I ran WC calculations in Quantum ESPRESSO for 6 crystals that contain sulfur and collected their maximum atomic spin moments in the table below. The geometries come from an earlier relaxation with PBE. Unlike the calculated columns, the mean atomic mass needs nothing beyond the formula.

```
crystal  structure  max. spin moment of an atom (μB)  mean atomic mass (u)
MgMnS2          Cm                               4.2                 35.84
KTiS2         R-3m                               0.7                 37.77
KCrS2         R-3m                               2.8                 38.80
MnS      NiAs type                               3.8                 43.50
KFeSeS          Cc                               2.1                 51.49
MnHgS2        P3m1                               4.1                 79.91
```

There is no consistent pattern linking mean atomic mass to maximum atomic spin moment among these entries. Of all entries, MgMnS2 shows the largest maximum atomic spin moment (4.2 μB), while KTiS2 shows the smallest maximum atomic spin moment (0.7 μB).